I calculated the elastic constant C11 and maximum zone-centre phonon frequency without LO shift of 10 crystals that contain phosphorus with PET-OMAD-S, using UPET, and the table lists the results.

```
crystal     structure  C11 (GPa)  max. phonon at Γ, no LO shift (cm⁻¹)
B4AsPN2         P-42m        369                                 967.5
VBi2PO8           I-4        200                                 908.8
In2BP3           P3m1        103                                 704.7
Al2In2Sb3P       P3m1         84                                 403.2
Al2SbP           P3m1        103                                 398.9
Y2AlP3          P-6m2        152                                 343.5
Y3ZnTlP4        P-43m         64                                 299.4
NaZnP          P4/nmm        105                                 295.9
K4PCl            R-3m         21                                 216.2
K3P          P6_3/mmc         24                                 166.7
```

I find the highest maximum zone-centre phonon frequency without LO shift for B4AsPN2 and the lowest for K3P, at 967.5 cm⁻¹ and 166.7 cm⁻¹ respectively. A higher elastic constant C11 mostly goes with a higher maximum zone-centre phonon frequency without LO shift in this table. NaZnP has a higher elastic constant C11 than Al2In2Sb3P (105 GPa against 84 GPa), yet its maximum zone-centre phonon frequency without LO shift is lower: 295.9 cm⁻¹ against 403.2 cm⁻¹.